Crystals of three elements: elastic constant C11, elastic constant C12, shear modulus and maximum zone-centre phonon frequency without LO shift

We ran MACE-MPA-0 calculations in MACE 0.3.16 on 7 crystals of three elements, and what you see in the table are the resulting elastic constant C11, elastic constant C12, shear modulus and maximum zone-centre phonon frequency without LO shift.

\begin{tabular}{lrrrr}
\hline
crystal & C11 (GPa) & C12 (GPa) & shear modulus (GPa) & max. phonon at Γ, no LO shift (cm⁻¹) \\
\hline
KFe2Hg9 (P6/mmm) & 44.5 & 35 & 7.74 & 188 \\
FeNiPd2 (P4/mmm) & 252.3 & 138 & 78.70 & 216 \\
AlPtMo6 (Pm-3) & 447.5 & 176 & 90.74 & 299 \\
La2Al8Fe (P4/mmm) & 148.1 & 35 & 59.08 & 350 \\
TiCr3Si4 (R3) & 281.9 & 122 & 83.75 & 418 \\
Mg4CdO5 (R-3m) & 272.8 & 83 & 87.78 & 574 \\
Cd2Bi2O7 (Fd-3m) & 179.4 & 64 & 52.66 & 664 \\
\hline
\end{tabular}

A crystal with a higher elastic constant C11 here usually also has a higher shear modulus, though it isn't a strict rule. If you compare TiCr3Si4 with Mg4CdO5, it goes against the trend. TiCr3Si4 has the higher elastic constant C11 (281.9 GPa against 272.8 GPa), and still its shear modulus (83.75 GPa) is lower than that of Mg4CdO5 (87.78 GPa). For shear modulus, the two ends are AlPtMo6 at 90.74 GPa and KFe2Hg9 at 7.74 GPa. Take the 3 crystals that contain iron. Their mean shear modulus is 48.51 GPa. For the remaining crystals it's 78.73 GPa.